**Crystals that contain iron, computed volume per atom, density and net spin moment per atom**

For 14 crystals that contain iron, the volume per atom, density and net spin moment per atom were calculated with PBEsol using VASP. The results are collected in the following table. Unlike the other columns, the mean atomic mass is not obtained from the calculations but from the composition. Calculations of this kind do not establish whether all of these crystals can be made, and some of them exist only on paper.

\begin{tabular}{lrrrrr}
\hline
crystal & structure & volume per atom (Å³) & density (g/cm³) & net moment per atom (μB) & mean atomic mass (u) \\
\hline
Mn2FeTe3 & R-3c & 19.0 & 8.0 & 1.31 & 91.4 \\
Y6FeCu3 & P-6 & 22.7 & 5.7 & 0.04 & 78.0 \\
FeNi4Pd & P-3m1 & 11.4 & 9.7 & 0.90 & 66.2 \\
Fe2Co2Ni3Pd & Pmm2 & 11.2 & 9.5 & 1.38 & 64.0 \\
Fe2CoNi4Pd & Pmma & 11.2 & 9.5 & 1.29 & 64.0 \\
FeCo2Ni & Pmm2 & 10.5 & 9.2 & 1.55 & 58.1 \\
Fe4Co & I4/mmm & 11.0 & 8.5 & 2.29 & 56.5 \\
MnFe2 & Fmmm & 10.7 & 8.6 & 1.63 & 55.5 \\
Sr2FeBiO6 & Fm-3m & 13.4 & 6.7 & 0.29 & 53.6 \\
FeP & I4/mmm & 12.4 & 5.8 & 0.00 & 43.4 \\
CrFeCo6Si8 & R3 & 10.8 & 6.6 & 0.12 & 42.9 \\
MnFeB & P4/nbm & 8.5 & 7.9 & 0.52 & 40.5 \\
Fe3SO6 & R3 & 11.7 & 4.2 & 0.40 & 29.6 \\
Mg14FeCuO16 & P4/mmm & 9.4 & 4.0 & 0.14 & 22.4 \\
\hline
\end{tabular}

In most cases, a crystal with a larger net spin moment per atom also has a higher density. The tendency does not hold for Fe4Co and FeNi4Pd. Although the net spin moment per atom of Fe4Co is larger (2.29 μB, compared with 0.90 μB), its density of 8.5 g/cm³ is lower than the 9.7 g/cm³ of FeNi4Pd. Averaged over the 5 crystals that contain cobalt, the net spin moment per atom is 1.33 μB. For the others the average is 0.58 μB. Fe4Co shows the largest net spin moment per atom, 2.29 μB, whereas FeP shows the smallest, 0.00 μB.